### Crystals that contain phosphorus: calculated formation energy, density and mean nearest-neighbour distance

Each row of the table below is one of 14 crystals that contain phosphorus. The columns give the formation energy, density and mean nearest-neighbour distance, which we calculated with PBE+D3 in SIESTA 5.4.2.

```
crystal,formation energy (eV/atom),density (g/cm³),mean nearest-neighbour distance (Å)
Mg2SiSnP4 (I-4),-0.410,2.866,2.37
Al4SbAs2P (Pm),-0.423,3.507,2.47
CdPO3 (R3),-1.503,3.994,1.72
SnPbP2 (R3m),0.093,5.052,2.60
In2AsP (Pca2_1),-0.161,5.495,2.60
InAgP2O6 (C2),-1.534,4.931,1.74
In4SbAsP2 (Cm),-0.191,5.069,2.63
ZnBeGe2As2P2 (C2),-0.172,4.430,2.27
Ga5As3P2 (R3m),-0.390,4.690,2.42
AlBPN (P-6m2),-0.509,2.231,1.84
In7As2P5 (Imm2),-0.252,4.837,2.59
AgP2 (P2_1/c),-0.030,4.961,2.30
Ga3In2P5 (C2),-0.354,4.303,2.43
Al7GaP8 (R3m),-0.615,2.526,2.38
```

As a rule, a higher density went along with a higher formation energy in this table. The rule was a tendency, and it had exceptions. Not all crystals followed this. Compared with Mg2SiSnP4, InAgP2O6 had a higher density, 4.931 g/cm³ against 2.866 g/cm³, and still a lower formation energy, −1.534 eV/atom against −0.410 eV/atom. Of all the crystals, In2AsP had the highest density (5.495 g/cm³), while AlBPN had the lowest (2.231 g/cm³). Among the crystals, 3 contain aluminium. Their mean density was 2.755 g/cm³, while the others had a mean density of 4.603 g/cm³. Two crystals with nearly equal density were InAgP2O6 and In7As2P5 (4.931 g/cm³ and 4.837 g/cm³). Even so, the formation energy of InAgP2O6 was −1.534 eV/atom and that of In7As2P5 was −0.252 eV/atom.